**A comparison of maximum zone-centre phonon frequency without LO shift and mean nearest-neighbour distance across crystals of space group P-6m2**

The table below lists the maximum zone-centre phonon frequency without LO shift and mean nearest-neighbour distance of 13 crystals of space group P-6m2, all calculated with r2SCAN in the unnamed code.

| crystal | max. phonon at Γ, no LO shift (cm⁻¹) | mean nearest-neighbour distance (Å) |
|---|---|---|
| W2SiB | 689 | 2.34 |
| WMoN2 | 507 | 2.17 |
| SrCdSi | 272 | 2.89 |
| Ta2Nb3N5 | 628 | 2.22 |
| Cd2BrCl3 | 296 | 2.57 |
| SiGe | 471 | 2.38 |
| HfWN2 | 607 | 2.20 |
| Nb2AsP | 352 | 2.57 |
| Ta4NbP5 | 403 | 2.53 |
| TiNbCo6 | 310 | 2.45 |
| Cu3Pd3Sn2 | 216 | 2.70 |
| Mo2BAs | 596 | 2.35 |
| Ga2InCuO4 | 730 | 1.97 |

- Of the crystals in the table, SrCdSi has the largest mean nearest-neighbour distance (2.89 Å) and Ga2InCuO4 has the smallest mean nearest-neighbour distance (1.97 Å).
- The data suggest that the mean nearest-neighbour distance tends to decrease as the maximum zone-centre phonon frequency without LO shift increases, even if not every crystal follows this.
- W2SiB goes against this. Its maximum zone-centre phonon frequency without LO shift is higher than that of WMoN2 (689 cm⁻¹ against 507 cm⁻¹), yet its mean nearest-neighbour distance is larger (2.34 Å against 2.17 Å).